Crystals of two elements: minimum optical phonon frequency and maximum zone-centre phonon frequency without LO shift

Below you will find 14 crystals of two elements, together with their minimum optical phonon frequency and maximum zone-centre phonon frequency without LO shift. These numbers were calculated using VASP and PBEsol. The mean atomic mass is included for comparison. It follows from the formula rather than from the calculations.

| crystal | structure | min. optical phonon at Γ (cm⁻¹) | mean atomic mass (u) | max. phonon at Γ, no LO shift (cm⁻¹) |
|---|---|---|---|---|
| GeO2 | Fd-3m | -152 | 35 | 1084.32 |
| TiO2 | Fd-3m | 17 | 27 | 989.94 |
| LaH3 | Fm-3m | 353 | 35 | 960.83 |
| NbC2 | P6/mmm | -632 | 39 | 471.80 |
| YN | P6_3/mmc | 120 | 51 | 437.28 |
| Li3Al | I4/mmm | 188 | 12 | 396.03 |
| TaS | NiAs type | 106 | 107 | 393.99 |
| MgSe | P4_2/mnm | 23 | 52 | 310.05 |
| InS | I4/mmm | 64 | 73 | 270.23 |
| ZrSe2 | P2_1/c | 51 | 83 | 246.97 |
| Nb2Mo | Fmmm | 142 | 94 | 212.75 |
| Ta2Mo | Fmmm | 103 | 153 | 201.75 |
| BaSn3 | Cu3Au type | -57 | 123 | 138.19 |
| BaIn3 | Cu3Au type | 45 | 120 | 121.10 |

The highest maximum zone-centre phonon frequency without LO shift in this table is that of GeO2, 1084.32 cm⁻¹, while the lowest is that of BaIn3, 121.10 cm⁻¹. There is a tendency here: the higher the mean atomic mass, the lower the maximum zone-centre phonon frequency without LO shift. It does not hold for every pair. Not every pair follows this. The maximum zone-centre phonon frequency without LO shift of GeO2 (1084.32 cm⁻¹) is higher than that of Li3Al (396.03 cm⁻¹), even though GeO2 has a higher mean atomic mass, 35 u against 12 u. A word on reading the table: phonon frequencies listed as negative are really imaginary frequencies. Whenever one appears, the structure is not stable in this form.